Calculated with r2SCAN+rVV10 in VASP: formation energy, band gap and mean nearest-neighbour distance for 11 crystals that contain lanthanum. Mean atomic mass is not a calculated result. It follows from the formula.

| crystal | mean atomic mass (u) | formation energy (eV/atom) | band gap (eV) | mean nearest-neighbour distance (Å) |
|---|---|---|---|---|
| LaC6 (Pm-3m) | 30.14 | 1.8600 | 0.0 | 1.5542 |
| LaGa6 (Pm-3m) | 79.61 | 0.2230 | 0.0 | 2.5360 |
| LaNi2Ge2 (I4/mmm) | 80.31 | -0.7242 | 0.0 | 2.5421 |
| LaPd2Ge2 (I4/mmm) | 99.40 | -0.9045 | 0.0 | 2.6823 |
| La3InN (Pm-3m) | 109.11 | -1.0956 | 0.0 | 2.7725 |
| La2GeI2 (R-3m) | 120.85 | -1.6564 | 0.6 | 3.1712 |
| LaAgO3 (cubic perovskite) | 58.96 | -1.8265 | 0.0 | 2.1919 |
| LaNbPb2O6 (Pmm2) | 74.22 | -2.4647 | 2.1 | 2.0816 |
| LaAlO3 (P3m1) | 42.78 | -3.0843 | 2.9 | 2.0331 |
| BaLaAlO4 (I4mm) | 52.46 | -3.4698 | 3.1 | 2.1256 |
| LaYO3 (P3m1) | 55.16 | -3.8469 | 4.4 | 2.3241 |

Mean atomic mass tends to be higher where mean nearest-neighbour distance is larger. One exception: the mean nearest-neighbour distance of LaYO3 is larger than that of LaNbPb2O6, 2.3241 Å against 2.0816 Å, yet its mean atomic mass, 55.16 u, is lower than 74.22 u. The mean nearest-neighbour distance of La2GeI2, 3.1712 Å, is the largest in the table. That of LaC6, 1.5542 Å, is the smallest.